The entries in the table are the change in volume per atom and density of states near the Fermi level of 7 point defects in crystals that contain tungsten, computed with PBEsol in VASP.

```
crystal    crystal structure                      defect  change in volume (%)  DOS within 0.4 eV of the Fermi level (states/eV per atom)
K2ZrWO6               P4/mmm  Al-doped, cell of 40 atoms                  -2.7                                                      0.125
Ti3Al11W2               P4mm                    4.55% Sn                   1.4                                                      0.442
ZrWN2                  P-6m2   B-doped, cell of 32 atoms                   0.8                                                      0.369
WMo3N4                 P-6m2                       25% S                  10.0                                                      0.550
Al10WMo                 P312                    3.33% Zn                  -0.2                                                      0.208
W3Mo2P3C2               P3m1                    16.7% Ta                   0.6                                                      0.347
WSi2                  I4/mmm  Ta-doped, cell of 27 atoms                   0.8                                                      0.172
```

The change in volume per atom ranges from -2.7 % for Al-doped K2ZrWO6 to 10.0 % for WMo3N4 with 25% S. If the crystals are compared in pairs, the one with the higher density of states near the Fermi level mostly has the larger change in volume per atom too. W3Mo2P3C2 with 16.7% Ta and Ta-doped WSi2 show that the rule can fail. The density of states near the Fermi level is higher for W3Mo2P3C2 with 16.7% Ta (0.347 states/eV per atom) than for Ta-doped WSi2 (0.172 states/eV per atom), whereas the change in volume per atom is smaller for W3Mo2P3C2 with 16.7% Ta (0.6 %) than for Ta-doped WSi2 (0.8 %). Among the entries, 3 crystals contain molybdenum. Their change in volume per atom averages 3.5 %, while the others average 0.1 %.